Computed electron affinity and ionisation energy of films that contain germanium

The table lists electron affinity and ionisation energy for 8 films that contain germanium. All values were calculated with PBE in GPAW 26.7.0. The calculations start from structures already relaxed with PBEsol.

```
crystal            crystal structure             film  electron affinity (eV)  ionisation energy (eV)
GeSnO4(100)                     Cmmm            9.7 Å                     7.1                     7.6
Si3GeC2(010)                      Cc           10.1 Å                     4.8                     4.8
Si3GeSnC3(010)                    Cm            6.9 Å                     4.6                     4.6
Sc2Ge2Te3Se2(010)                 Cm            8.5 Å                     3.8                     4.7
TiSiGeC(11-20)                  P3m1            3.6 Å                     3.2                     3.4
Si5Ge(100)                     I-4m2  5.8 Å, H-capped                     3.2                     4.7
Ge2Sn(11-20)                    P3m1  4.2 Å, H-capped                     3.1                     4.8
Li2GeO3(110)                  Cmc2_1            4.8 Å                     2.4                     5.9
```

Of all entries, GeSnO4(100) has the largest electron affinity (7.1 eV) and Li2GeO3(110) the smallest (2.4 eV). The electron affinity and the ionisation energy of these crystals vary independently, as far as the table shows. The 3 crystals that contain tin have a mean electron affinity of 4.9 eV, the others one of 3.5 eV.